**Computed volume per atom, formation energy and band gap for crystals of three elements**

We collect here the volume per atom, formation energy and band gap of 9 crystals of three elements. r2SCAN+D3(BJ) calculations in VASP provide every value.

| crystal | structure | volume per atom (Å³) | formation energy (eV/atom) | band gap (eV) |
|---|---|---|---|---|
| CdAl2O4 | spinel | 10.44 | -2.77 | 3.454 |
| PtSnSe4 | P2/m | 23.65 | -0.46 | 0.509 |
| ZrMoS4 | P-6m2 | 20.02 | -1.25 | 0.000 |
| Mg2SbTe2 | P6_3/mmc | 27.95 | -0.34 | 0.000 |
| SnTeS | R3m | 26.66 | -0.05 | 0.000 |
| Sb4TeSe | P-3m1 | 29.41 | -0.07 | 0.000 |
| GaAuS2 | P3m1 | 22.07 | -0.17 | 0.000 |
| Sb8TeSe3 | P3m1 | 28.81 | -0.09 | 0.000 |
| Hf3TeSe5 | P3m1 | 25.96 | -1.46 | 0.000 |

Of all entries, Sb4TeSe shows the largest volume per atom (29.41 Å³), while CdAl2O4 shows the smallest (10.44 Å³). The volume per atom and the formation energy mostly rise together in this table. One exception involves Sb8TeSe3 and SnTeS. Although Sb8TeSe3 has the larger volume per atom, with 28.81 Å³ against 26.66 Å³, its formation energy of -0.09 eV/atom is lower than that of SnTeS, -0.05 eV/atom.